Films that contain zinc: calculated band gap and ionisation energy

The following values of band gap and ionisation energy were obtained from AM05 calculations in SIESTA for 12 films that contain zinc.

| crystal | crystal structure | film | band gap (eV) | ionisation energy (eV) |
|---|---|---|---|---|
| ZnCl2(110) | I-42d | 8.3 Å | 3.873 | 7.528 |
| MgZnSe2(11-20) | P3m1 | 4.1 Å | 3.169 | 6.275 |
| Zn3Cd2S5(11-20) | R3m | 5.9 Å | 2.533 | 6.096 |
| Ta2ZnO6(001) | P4_2/mnm | 18.3 Å | 2.326 | 6.874 |
| ZnHgS2(11-20) | R3m | 4.0 Å | 2.315 | 5.724 |
| ZnTe(11-20) | wurtzite | 12.8 Å | 2.003 | 5.176 |
| ZnP2(001) | – | 14 Å, P at the surface | 1.581 | 4.772 |
| Zn3AsP5(001) | – | 14 Å, As at the surface | 1.458 | 4.497 |
| ZnO(10-10) | – | 8 Å, O at the surface | 1.229 | 5.896 |
| SrZnNF(100) | P4/nmm | 3.7 Å | 1.163 | 2.986 |
| BaZn2As2(101) | I4/mmm | 3.9 Å | 0.806 | 3.735 |
| ZnSnSb2(110) | I-42d | 8.8 Å | 0.166 | 4.418 |

On the whole, a higher ionisation energy goes together with a larger band gap in this table. The tendency does not hold for every pair. For ZnO(10-10), the ionisation energy is higher than for ZnTe(11-20) (5.896 eV and 5.176 eV), but the band gap is smaller (1.229 eV and 2.003 eV). The ionisation energy is highest for ZnCl2(110), at 7.528 eV, and lowest for SrZnNF(100), at 2.986 eV.